The electronic permittivity and density given here for 12 crystals of space group P-43m were calculated, with PBE as the method and VASP as the code.

```
crystal	electronic relative permittivity	density (g/cm³)
Na3LiCl4	2.16	1.6
KLi7O4	3.12	2.0
NaLi7O4	2.95	2.1
Na5Li3O4	3.09	2.2
B4PN3	6.10	3.3
AlB3N4	4.70	3.4
Mg3ZnO4	3.36	3.4
Y2Mg3As4	8.16	3.5
GaAl3N4	4.91	3.9
Si3SnC4	7.94	4.4
MgZn3Se4	6.55	4.6
Zr3TiO8	5.81	5.6
```

- Of all entries, Zr3TiO8 has the highest density (5.6 g/cm³), while Na3LiCl4 has the lowest (1.6 g/cm³).
- In most cases, the crystal with the higher electronic permittivity also has the higher density.
- An example that does not fit is Y2Mg3As4, whose electronic permittivity (8.16) is higher than that of Zr3TiO8 (5.81), although its density (3.5 g/cm³) is lower than that of Zr3TiO8 (5.6 g/cm³).
- Splitting the table helps here: 4 crystals contain lithium, with a mean density of 2.0 g/cm³, while the other crystals average 4.0 g/cm³.